### Calculated band gap and surface energy of films that contain aluminium

The table gives band gap and surface energy for 9 films that contain aluminium, calculated with PBE in Quantum ESPRESSO 7.5.

```
crystal             crystal structure    film  band gap (eV)  surface energy (J/m²)
AlGa2N3(10-10)                  P-3m1  10.3 Å           0.00                  2.742
TiAl3(100)                     I4/mmm   7.7 Å           0.00                  1.812
Al3Ni2Cu2(001)                   C2/m  17.6 Å           0.00                  1.722
Sc4AlN5(110)                   I4/mmm   8.9 Å           0.46                  1.039
Al3InCu2(110)                    Fmm2   6.6 Å           0.00                  0.851
Al4GaP5(100)                    I-4m2   3.9 Å           2.20                  0.683
Al2Ga3AsP4(11-20)                 R3m   3.9 Å           1.98                  0.589
AlIn2As3(11-20)                  P3m1   6.4 Å           0.55                  0.527
AlGa2In2As5(11-20)                R3m   6.3 Å           0.44                  0.524
```

At the top of the range in surface energy stands AlGa2N3(10-10), with 2.742 J/m². At the bottom stands AlGa2In2As5(11-20), with 0.524 J/m². Broadly, as the band gap rises here, the surface energy falls. Not every pair follows the tendency. Al4GaP5(100) has a larger band gap than AlGa2In2As5(11-20) (2.20 eV and 0.44 eV), but its surface energy is higher (0.683 J/m² and 0.524 J/m²). Among the crystals, the 3 that contain arsenic average 0.547 J/m² in surface energy. The others average 1.475 J/m².